Quasiparticle mass enhancement, maximum instantaneous d-shell moment and Sommerfeld coefficient of crystals that contain cobalt from calculation

The quasiparticle mass enhancement, maximum instantaneous d-shell moment and Sommerfeld coefficient shown in the table for 9 crystals that contain cobalt are not measured but computed, using PBEsol+DMFT as implemented in w2dynamics. The structures used here were not relaxed with the same method but had been relaxed beforehand with r2SCAN. DMFT describes the paramagnet at 600 K.

| crystal | structure | mass enhancement | max. instantaneous moment of a d shell (μB) | Sommerfeld coefficient γ (mJ/(K²·mol of atoms)) |
|---|---|---|---|---|
| CoNi3 | I4/mmm | 2.89 | 1.78 | 27.6 |
| Co3Ni3Ir | R3m | 2.26 | 1.69 | 12.8 |
| Co3C | R-3c | 1.89 | 1.52 | 11.3 |
| Al7Co5Pt2 | P2/m | 1.65 | 1.35 | 4.5 |
| Co2B | Pnma | 1.61 | 1.50 | 6.1 |
| ZnCo2Si | P4/mmm | 1.43 | 1.31 | 1.9 |
| CoSi | P2_13 | 1.28 | 1.31 | 0.5 |
| CoNiSi2 | Pmc2_1 | 1.21 | 1.32 | 1.0 |
| Ti2CoRuSb2 | R3m | 1.20 | 1.62 | 2.6 |

If we separate out the 3 crystals that contain silicon, their mean maximum instantaneous d-shell moment is 1.31 μB, while the others average 1.58 μB. The table suggests that the maximum instantaneous d-shell moment follows the Sommerfeld coefficient in the same direction, so that a larger Sommerfeld coefficient generally goes along with a larger maximum instantaneous d-shell moment. A counterexample is provided by Co2B, whose Sommerfeld coefficient of 6.1 mJ/(K²·mol of atoms) is larger than the 2.6 mJ/(K²·mol of atoms) of Ti2CoRuSb2, while its maximum instantaneous d-shell moment (1.50 μB) is nevertheless smaller than the 1.62 μB of Ti2CoRuSb2.